### Crystals that contain nitrogen: shear modulus, transverse speed of sound and minimum direct gap

We used the unnamed code with PBEsol to calculate the shear modulus, transverse speed of sound and minimum direct gap of 12 crystals that contain nitrogen. The table shows what came out.

```json
[
  {"crystal": "AlIn3N4 (Pm)", "shear modulus (GPa)": 64.6, "transverse speed of sound (km/s)": 3.2, "minimum direct gap (eV)": 0.4},
  {"crystal": "YIn4N5 (C2/m)", "shear modulus (GPa)": 96.7, "transverse speed of sound (km/s)": 3.5, "minimum direct gap (eV)": 0.6},
  {"crystal": "Ga3P2N (Cmc2_1)", "shear modulus (GPa)": 63.5, "transverse speed of sound (km/s)": 3.7, "minimum direct gap (eV)": 1.7},
  {"crystal": "Ge3N4 (P6_3/m)", "shear modulus (GPa)": 79.7, "transverse speed of sound (km/s)": 3.9, "minimum direct gap (eV)": 2.1},
  {"crystal": "MgGeN2 (P3m1)", "shear modulus (GPa)": 71.1, "transverse speed of sound (km/s)": 4.1, "minimum direct gap (eV)": 0.2},
  {"crystal": "Y3Sc2GaN6 (C2/m)", "shear modulus (GPa)": 107.8, "transverse speed of sound (km/s)": 4.4, "minimum direct gap (eV)": 0.4},
  {"crystal": "Sc3In2N5 (C2/m)", "shear modulus (GPa)": 120.9, "transverse speed of sound (km/s)": 4.4, "minimum direct gap (eV)": 1.5},
  {"crystal": "Ga3AlN4 (P3m1)", "shear modulus (GPa)": 109.6, "transverse speed of sound (km/s)": 4.5, "minimum direct gap (eV)": 2.3},
  {"crystal": "MgGeN2 (R-3m)", "shear modulus (GPa)": 152.8, "transverse speed of sound (km/s)": 5.3, "minimum direct gap (eV)": 2.8},
  {"crystal": "Al3InN4 (I4/mmm)", "shear modulus (GPa)": 166.3, "transverse speed of sound (km/s)": 5.5, "minimum direct gap (eV)": 3.2},
  {"crystal": "AlN (P6_3/mmc)", "shear modulus (GPa)": 122.8, "transverse speed of sound (km/s)": 5.9, "minimum direct gap (eV)": 3.3},
  {"crystal": "Si3N4 (P6_3/m)", "shear modulus (GPa)": 117.9, "transverse speed of sound (km/s)": 6.1, "minimum direct gap (eV)": 4.4}
]
```

In general, the shear modulus and the transverse speed of sound go up together, although not in every case. MgGeN2 (R-3m) and Si3N4 depart from this pattern. The shear modulus is higher for MgGeN2 (R-3m) (152.8 GPa) than for Si3N4 (117.9 GPa), yet the transverse speed of sound of MgGeN2 (R-3m), at 5.3 km/s, is lower than the 6.1 km/s found for Si3N4. YIn4N5 compared with MgGeN2 (P3m1) does not follow the tendency either. With 96.7 GPa against 71.1 GPa, YIn4N5 has the higher shear modulus, yet YIn4N5 has a transverse speed of sound of 3.5 km/s, which is lower than the 4.1 km/s we got for MgGeN2 (P3m1). Of all the crystals in the table, Al3InN4 has the highest shear modulus (166.3 GPa) and Ga3P2N the lowest (63.5 GPa).